# Calculated elastic constant C12 and basal-plane Drude plasma energy of elemental crystals

Calculations with PBEsol in the unnamed code give the elastic constant C12 and basal-plane Drude plasma energy of the 11 elemental crystals listed here.

| crystal | C12 (GPa) | basal-plane Drude plasma energy (eV) |
|---|---|---|
| Ba (bcc) | 7.5 | 3.03 |
| Sc (hcp) | 39.0 | 3.22 |
| Y (P6_3/mmc) | 27.7 | 3.42 |
| Ti (hcp) | 92.9 | 3.91 |
| Zr (hcp) | 70.4 | 3.97 |
| Hf (P6/mmm) | 81.9 | 4.17 |
| Li (hcp) | 13.5 | 6.41 |
| Cu (hcp) | 145.4 | 8.67 |
| Au (P6_3/mmc) | 167.3 | 8.73 |
| Ag (P6_3/mmc) | 103.2 | 8.92 |
| Ag (hcp) | 103.5 | 9.09 |

Crystals with a higher elastic constant C12 tend to have a higher basal-plane Drude plasma energy as well. Ti and Li go against this tendency. The elastic constant C12 of Ti is higher (92.9 GPa against 13.5 GPa), while its basal-plane Drude plasma energy is lower: 3.91 eV against 6.41 eV. Of the crystals in the table, Ag (hcp) has the highest basal-plane Drude plasma energy at 9.09 eV, and Ba has the lowest, at 3.03 eV.